Electron affinity, band gap and ionisation energy of sheets that contain iodine

Values of electron affinity, band gap and ionisation energy are given for 18 sheets that contain iodine. All were obtained from HSE06@PBE calculations performed with GPAW. The crystal structures were relaxed beforehand with PBE+D3(BJ), a different method from the one used for these values.

| crystal | form | electron affinity (eV) | band gap (eV) | ionisation energy (eV) |
|---|---|---|---|---|
| LiIO4 | 4 layers | 6.017 | 3.7 | 9.76 |
| LiAuI4 | 2 layers | 5.305 | 1.3 | 6.57 |
| SI2O6 | 2 layers | 4.973 | 3.2 | 8.13 |
| InAgI4 | single layer | 4.662 | 1.6 | 6.29 |
| BiIO | 3 layers | 4.529 | 2.3 | 6.84 |
| BiSbS2I2 | 2 layers | 4.379 | 2.3 | 6.67 |
| MgZnI4 | single layer | 3.822 | 2.9 | 6.76 |
| CdI2 | parallel, I over Cd | 3.776 | 3.1 | 6.83 |
| SbAsI6 | 2 layers | 3.726 | 2.6 | 6.34 |
| BiSbI6 | 3 layers | 3.718 | 2.8 | 6.50 |
| BiI3 | 2 layers | 3.710 | 3.1 | 6.85 |
| CdGeI4 | 3 layers | 3.645 | 2.6 | 6.24 |
| PbI2 | 3 layers | 3.629 | 3.0 | 6.59 |
| SrPbI2Br2 | single layer | 3.571 | 3.6 | 7.14 |
| CaPb3I8 | 2 layers | 3.377 | 3.4 | 6.78 |
| YBiI6 | 2 layers | 3.195 | 3.9 | 7.05 |
| LaIO | 2 layers | 1.929 | 5.2 | 7.11 |
| Li4I2O | single layer | 1.220 | 5.4 | 6.66 |

The ionisation energy ranges from 6.24 eV for CdGeI4 to 9.76 eV for LiIO4. The band gap and the ionisation energy tend to increase together across the table. Li4I2O and SI2O6 are one exception. Li4I2O has the larger band gap of the two, 5.4 eV compared with 3.2 eV, while its ionisation energy, 6.66 eV, is lower than that of SI2O6, 8.13 eV. The mean ionisation energy is 7.70 eV for the 5 crystals that contain oxygen and 6.66 eV for the rest.